# Results for the Poisson's ratio, maximum zone-centre phonon frequency without LO shift, lattice parameter c and elastic constant C44 of crystals with the wurtzite structure

Using VASP 6.6.1 and r2SCAN, we determined the Poisson's ratio, maximum zone-centre phonon frequency without LO shift, lattice parameter c and elastic constant C44 of 16 crystals with the wurtzite structure. The table summarizes these results.

| crystal | Poisson's ratio | max. phonon at Γ, no LO shift (cm⁻¹) | c (Å) | C44 (GPa) |
|---|---|---|---|---|
| SiC | 0.158 | 847.37 | 5.05 | 165.71 |
| SiGe | 0.204 | 413.01 | 6.46 | 50.85 |
| GaP | 0.231 | 375.36 | 6.34 | 47.62 |
| AlN | 0.239 | 742.09 | 4.98 | 123.97 |
| GeSn | 0.242 | 238.47 | 7.12 | 29.49 |
| InP | 0.285 | 332.23 | 6.84 | 28.52 |
| InAs | 0.288 | 212.03 | 7.08 | 23.20 |
| InN | 0.320 | 571.35 | 5.73 | 50.94 |
| MgO | 0.331 | 546.43 | 5.02 | 65.93 |
| MgTe | 0.341 | 266.43 | 7.45 | 11.70 |
| CdTe | 0.349 | 142.64 | 7.60 | 11.40 |
| TaN | 0.364 | 660.42 | 6.10 | 57.03 |
| CdS | 0.371 | 296.52 | 6.77 | 14.90 |
| HgSe | 0.377 | 174.33 | 7.16 | 11.24 |
| AcN | 0.396 | 387.99 | 6.25 | 30.79 |
| CdO | 0.429 | 439.39 | 5.66 | 19.00 |

Among these crystals, the maximum zone-centre phonon frequency without LO shift was highest for SiC, with 847.37 cm⁻¹, and lowest for CdTe, with 142.64 cm⁻¹. In general, a larger lattice parameter c went together with a lower maximum zone-centre phonon frequency without LO shift, although not in every case. One deviation concerned MgTe and InAs. Although MgTe had the larger lattice parameter c, with 7.45 Å against 7.08 Å, its maximum zone-centre phonon frequency without LO shift (266.43 cm⁻¹) was higher than that of InAs (212.03 cm⁻¹). The maximum zone-centre phonon frequency without LO shift of SiC (847.37 cm⁻¹) and that of MgO (546.43 cm⁻¹) differed clearly, although their lattice parameter c was nearly the same, at 5.05 Å and 5.02 Å. Along the series InN 571.35 cm⁻¹, InP 332.23 cm⁻¹, InAs 212.03 cm⁻¹, in which one element was replaced by the next one down its group, the maximum zone-centre phonon frequency without LO shift fell at every step.